**Band gaps of crystals that contain germanium**

Calculated values of band gaps for 11 crystals that contain germanium follow. Method: G0W0@PBE, program: ABINIT. Before the calculations, each structure was relaxed using PBE. Unlike the other columns, mean atomic mass follows directly from the formula.

| crystal | band gap (eV) | mean atomic mass (u) |
|---|---|---|
| SiGeO4 (F-43m) | 7.1 | 27 |
| TiGeO3 (Amm2) | 3.9 | 34 |
| GeO2 (rutile) | 2.7 | 35 |
| ZrGeO4 (Cmmm) | 2.6 | 38 |
| Si3Ge (P-4m2) | 0.9 | 39 |
| GeSnO4 (P-4m2) | 1.3 | 43 |
| GeSnO3 (Amm2) | 2.3 | 48 |
| GeS (R3m) | 0.6 | 52 |
| Ti2Pt2SiGe (P-4m2) | 1.3 | 98 |
| RbGeI3 (cubic perovskite) | 1.1 | 108 |
| CsGeI3 (R3m) | 1.6 | 117 |

The band gap ranges from 0.6 eV for GeS to 7.1 eV for SiGeO4. Where the mean atomic mass is higher, the band gap is usually smaller. Counterexample: CsGeI3, mean atomic mass 117 u, band gap 1.6 eV, against Si3Ge, mean atomic mass 39 u, band gap 0.9 eV. The mean atomic mass is higher for CsGeI3, the band gap larger. Mean band gap: 3.3 eV for the 6 entries that contain oxygen, 1.1 eV for the rest.